Calculated effective electron mass and minimum direct gap for crystals of four elements

The table holds the effective electron mass and minimum direct gap of 11 crystals of four elements. All values are my own calculations with LAK, run in VASP.

```
crystal,structure,electron mass (mₑ),minimum direct gap (eV)
YGaIn4N6,P3,0.2,1.23
Al2In3BN6,P3m1,0.2,1.17
ScAlIn2N4,Cm,0.2,2.00
ScTaSn2O6,Fm-3m,0.3,2.45
Ba2MgTeO6,Fm-3m,0.4,2.97
Y2Sc2InN5,R-3m,0.4,1.85
YScGaN3,P3m1,0.4,2.40
BaSrZr2O6,P4/mmm,0.5,4.21
La2ScAlO6,Fm-3m,0.6,3.71
LuSc2AlO6,P-6m2,0.6,4.26
Ba2TaAlO6,Fm-3m,1.0,4.21
```

I see the minimum direct gap and the effective electron mass rising together in most cases: a crystal with a larger minimum direct gap usually has a larger effective electron mass. Compare ScTaSn2O6 with Y2Sc2InN5: the first has the larger minimum direct gap (2.45 eV against 1.85 eV) and still the smaller effective electron mass (0.3 mₑ against 0.4 mₑ). Averaged over the 6 crystals that contain oxygen, the minimum direct gap is 3.63 eV. For the rest it is 1.73 eV.

These results say nothing about whether each crystal can actually be made, and some exist only on paper.